Density of states near the Fermi level and degree of spin polarisation near the Fermi level of crystals of space group P-6m2

The table below gives the calculated density of states near the Fermi level and degree of spin polarisation near the Fermi level of 6 crystals of space group P-6m2, obtained with vdW-DF-cx in SIESTA. Before the calculations, the structures were relaxed using rev-vdW-DF2.

| crystal | DOS within 0.2 eV of the Fermi level (states/eV per atom) | degree of spin polarisation (%) |
|---|---|---|
| WMoBi2Br2 | 1.025 | 14.6 |
| ReMoSe4 | 0.630 | 21.0 |
| VMoTe4 | 0.247 | 30.1 |
| VMoS4 | 0.317 | 35.6 |
| CrMoTe4 | 0.378 | 78.0 |
| ReMoS4 | 0.613 | 19.5 |

Crystals with a higher degree of spin polarisation near the Fermi level tend to have a lower density of states near the Fermi level. One exception is CrMoTe4, whose degree of spin polarisation near the Fermi level of 78.0 % is higher than the 30.1 % of VMoTe4, whilst its density of states near the Fermi level, 0.378 states/eV per atom, is higher than 0.247 states/eV per atom.